Calculated shear modulus and elastic constant C44 of crystals that contain magnesium

All values below come from SevenNet-l3i5 calculations in SevenNet and give the shear modulus and elastic constant C44 of 10 crystals that contain magnesium.

| crystal | shear modulus (GPa) | C44 (GPa) |
|---|---|---|
| Mg2HfGeO6 (R3) | 77.2 | 68.70 |
| Mg2Sc3AlO8 (R-3m) | 72.1 | 66.24 |
| Mg2ZnCuO4 (P4mm) | 64.4 | 84.69 |
| Mg6SeSO4 (P-3m1) | 42.9 | 49.83 |
| Mg3ZnS4 (Pm-3m) | 40.1 | 45.50 |
| MgInHC (P4/mmm) | 32.0 | 33.76 |
| MgHgO2 (P3m1) | 27.1 | 21.67 |
| MgCd4O5 (P6_3mc) | 22.0 | 20.11 |
| Mg14AgSb (P-6m2) | 9.2 | 8.33 |
| MgAu (CsCl type) | 9.0 | 21.99 |

The highest elastic constant C44 belongs to Mg2ZnCuO4 (84.69 GPa), the lowest to Mg14AgSb (8.33 GPa). Crystals with a higher shear modulus tend to have a higher elastic constant C44 as well. Compare MgCd4O5 with MgAu: the shear modulus of MgCd4O5 is higher at 22.0 GPa (against 9.0 GPa), but its elastic constant C44 of 20.11 GPa is lower than the 21.99 GPa of MgAu. Of the crystals listed, 6 contain oxygen. Their mean elastic constant C44 is 51.87 GPa, that of the others 27.39 GPa.